## Crystals that contain lead: effective hole mass and minimum direct gap

GPAW 26.7.0 was used with LDA to calculate the effective hole mass and minimum direct gap of the 14 crystals that contain lead tabulated below. All structures were relaxed with rev-vdW-DF2 in an earlier step, and were not relaxed again for these calculations. Mean atomic mass depends only on the formula, so it is listed as given rather than computed.

```
crystal,structure,mean atomic mass (u),hole mass (mₑ),minimum direct gap (eV)
ZnPbSeS,P-6m2,95.9,1.2,0.935
ZnPb3O4,Cm,93.9,0.5,0.770
SnPbBr4,P2/m,107.6,1.0,1.939
BePbS2,P3m1,70.1,0.5,1.419
SnPbO2,Cmc2_1,89.5,1.3,1.624
ZnPbSe2,P3m1,107.6,0.5,0.698
Pb2SeS,Amm2,131.4,0.2,0.761
Ge3PbSe2S2,Imm2,80.9,0.2,0.305
HgPbSe2,P3m1,141.4,0.5,0.498
SnPb2I6,P3m1,143.8,0.8,1.842
MgPbSe2,P3m1,97.4,0.8,1.250
GeSnPb2S4,Pm,91.7,0.6,1.023
CdPbSe2,P3m1,119.4,0.7,0.940
PbI2,Cmce,153.7,0.8,2.091
```

At 2.091 eV, the minimum direct gap of PbI2 is the largest in the table, whereas that of Ge3PbSe2S2, at 0.305 eV, is the smallest. There is a broad tendency for a larger minimum direct gap to go with a larger effective hole mass.

One counter-example is BePbS2, whose minimum direct gap of 1.419 eV is larger than the 0.935 eV of ZnPbSeS. Even so, its effective hole mass is smaller, at 0.5 mₑ compared with 1.2 mₑ. PbI2 and SnPbO2 also run against the trend. At 2.091 eV, the minimum direct gap of PbI2 is larger than that of SnPbO2, which is 1.624 eV. Even so, PbI2 has the smaller effective hole mass: 0.8 mₑ, compared with 1.3 mₑ for SnPbO2. The mean minimum direct gap is 0.770 eV for the 7 crystals that contain selenium and 1.530 eV for those that do not. The series ZnPbSe2 0.698 eV, CdPbSe2 0.940 eV, HgPbSe2 0.498 eV replaces one element by the next member of its group each time, yet the minimum direct gap shows no steady trend. ZnPbSeS (0.935 eV) and CdPbSe2 (0.940 eV) are almost matched in minimum direct gap, yet their effective hole mass differs noticeably, at 1.2 mₑ and 0.7 mₑ respectively.